Calculations with PBEsol in VASP supplied the lattice parameter a, formation energy and density shown here for 11 crystals of space group P31m that contain carbon. Unlike the other columns, the mean atomic mass comes directly from the formula, not from calculation.

```
crystal	a (Å)	mean atomic mass (u)	formation energy (eV/atom)	density (g/cm³)
Si3GePb2C6	5.7191	53.6	0.572	6.89
Ge5SnC6	5.6705	46.2	0.446	6.14
Si3Ge2PbC6	5.5834	42.4	0.309	5.89
TiW3Si2C6	5.5249	60.6	0.307	8.42
Si6SnC5	5.6175	28.9	0.278	3.83
Zn3Si2GeC3S3	5.7597	38.1	-0.127	4.46
ZrMoC	5.4056	66.4	-0.460	7.85
HfMoC	5.3792	95.5	-0.509	11.56
TiMoC	5.1775	51.9	-0.556	7.02
TaWCN	5.0510	97.7	-0.700	15.40
ZrHf3Ti2C3N3	5.3929	66.7	-1.279	9.86
```

At 5.7597 Å, the lattice parameter a of Zn3Si2GeC3S3 is the largest listed. TaWCN sits at the other end with 5.0510 Å. Sorting by density shows a tendency: the higher the density, the smaller the lattice parameter a, with some departures. For Si3GePb2C6 (density 6.89 g/cm³, lattice parameter a 5.7191 Å) and Si3Ge2PbC6 (density 5.89 g/cm³, lattice parameter a 5.5834 Å), the tendency fails: the higher density belongs to Si3GePb2C6, yet its lattice parameter a is larger. The comparison of TiW3Si2C6 with TiMoC runs against the tendency too: density is 8.42 g/cm³ for TiW3Si2C6 and 7.02 g/cm³ for TiMoC, so TiW3Si2C6 has the higher density, but lattice parameter a is 5.5249 Å for TiW3Si2C6 and 5.1775 Å for TiMoC, which makes it larger for TiW3Si2C6.